All values of density and minimum optical phonon frequency in this table come from LDA calculations performed with the unnamed plane-wave code on 14 crystals that contain oxygen.

| crystal | structure | density (g/cm³) | min. optical phonon at Γ (cm⁻¹) |
|---|---|---|---|
| CeO2 | fluorite | 7.430 | 293.5 |
| Ba3HfO5 | I4/mcm | 7.118 | -100.8 |
| SiO2 | rutile | 4.343 | 218.2 |
| SnO2 | P4_2/nmc | 7.540 | -53.7 |
| Ru2AsO | Pmm2 | 9.733 | -135.1 |
| Zr3GeO8 | P4/mmm | 6.418 | -365.7 |
| TiSnTeO2 | Pmm2 | 5.679 | -152.9 |
| CaZn3O4 | C2/m | 6.120 | 119.0 |
| SrCaTiSnO6 | Pmm2 | 5.302 | -91.9 |
| Si2N2O | Cmc2_1 | 2.835 | 178.0 |
| SrCaTi4Pb2O12 | I4/mmm | 6.697 | -130.5 |
| Ti2SnPb3O9 | Cm | 8.743 | -44.9 |
| Ag2O | Pn-3m | 7.719 | 40.2 |
| CeO2 | rutile | 6.302 | 36.3 |

The lowest minimum optical phonon frequency is found for Zr3GeO8 (-365.7 cm⁻¹), the highest minimum optical phonon frequency for CeO2 (fluorite) (293.5 cm⁻¹). Comparing the minimum optical phonon frequency with the density across the table reveals no systematic trend. Negative entries in the phonon table denote imaginary frequencies, which indicate that the structure is not stable in this form.